The table we put together listed the band gap, density and lattice parameter a of 11 crystals with the half-Heusler structure that contain fluorine, all calculated with PBEsol in VASP.

| crystal | band gap (eV) | density (g/cm³) | a (Å) |
|---|---|---|---|
| SnAsF | 0.0 | 6.13 | 6.1318 |
| PbHF | 0.0 | 7.75 | 5.7968 |
| TiNF | 1.5 | 4.64 | 4.8746 |
| ZnHF | 1.9 | 4.86 | 4.8871 |
| CdHF | 2.0 | 5.91 | 5.2986 |
| ZrNF | 3.2 | 6.03 | 5.1534 |
| BaHF | 3.6 | 4.37 | 6.2055 |
| MgHF | 4.1 | 2.57 | 4.8591 |
| SrHF | 4.4 | 3.72 | 5.7718 |
| CaHF | 4.5 | 2.54 | 5.3977 |
| BaIF | 4.7 | 4.42 | 7.5207 |

Down the group, MgHF 4.1 eV, CaHF 4.5 eV, SrHF 4.4 eV, BaHF 3.6 eV, the band gap went up at some steps and down at others. As a tendency rather than a strict rule, the crystals with the larger band gaps had the lower densities. Take ZrNF and TiNF. ZrNF had a larger band gap (3.2 eV vs. 1.5 eV) but a higher density (6.03 g/cm³ vs. 4.64 g/cm³), which went against the trend.

Band gaps calculated with PBEsol are usually smaller than measured ones.